## Table of minimum direct gaps: crystals of three elements

For 11 crystals of three elements, the minimum direct gaps given here were computed at the PBE level using CP2K. The geometries were taken from an earlier relaxation performed with PBEsol. The mean atomic mass is not a calculated result but follows directly from the chemical formula.

| crystal | mean atomic mass (u) | minimum direct gap (eV) |
|---|---|---|
| Pb2TeSe5 (C2/c) | 117.1 | 0.5 |
| TiSnO4 (I-4m2) | 38.4 | 2.6 |
| TaAlO4 (I4_1/amd) | 45.3 | 3.9 |
| Si3SnO8 (Fmm2) | 27.6 | 3.6 |
| LiAlO2 (P4_12_12) | 16.5 | 4.7 |
| AlBP2 (R3m) | 24.9 | 1.5 |
| Si2GeN4 (Imma) | 26.4 | 1.9 |
| Zn5TeS4 (I-4m2) | 58.3 | 1.2 |
| Pb2TeS (R-3m) | 143.5 | 0.5 |
| BaFe2Se4 (P6_322) | 80.7 | 0.6 |
| Li3AgH4 (R-3m) | 16.6 | 1.3 |

There is a general tendency for the minimum direct gap to decrease as the mean atomic mass increases, with some departures from it. TaAlO4 and Li3AgH4 run counter to this tendency. TaAlO4 has the higher mean atomic mass of the two, 45.3 u against 16.6 u, but a larger minimum direct gap, 3.9 eV against 1.3 eV. The 4 crystals that contain oxygen have a mean minimum direct gap of 3.7 eV, compared with 1.1 eV for the others. With mean atomic masses of 16.5 u and 16.6 u, LiAlO2 and Li3AgH4 are nearly alike in this respect, but their minimum direct gaps, 4.7 eV and 1.3 eV, are clearly apart.